This table holds calculated basal-plane Drude plasma energy and mean nearest-neighbour distance for 8 crystals of two elements, obtained with PBEsol in VASP.

```
crystal         basal-plane Drude plasma energy (eV)  mean nearest-neighbour distance (Å)
FeRu (WC type)                                   7.3                               2.5058
Al3Cu2 (R-3m)                                    7.8                               2.5563
PtRu (P4/nmm)                                    8.2                               2.6436
TaRe (P4/nmm)                                    5.4                               2.7239
TiGe2 (I4/mmm)                                   5.9                               2.7509
LiTi (P4/nmm)                                    3.9                               2.7606
SrAg5 (P6/mmm)                                   5.5                               2.8761
GaBi (P4/nmm)                                    4.7                               2.9515
```

Crystals with a higher basal-plane Drude plasma energy mostly had a smaller mean nearest-neighbour distance. PtRu and FeRu went against this. PtRu had the higher basal-plane Drude plasma energy, 8.2 eV against 7.3 eV, but its mean nearest-neighbour distance, 2.6436 Å, was larger than the 2.5058 Å of FeRu.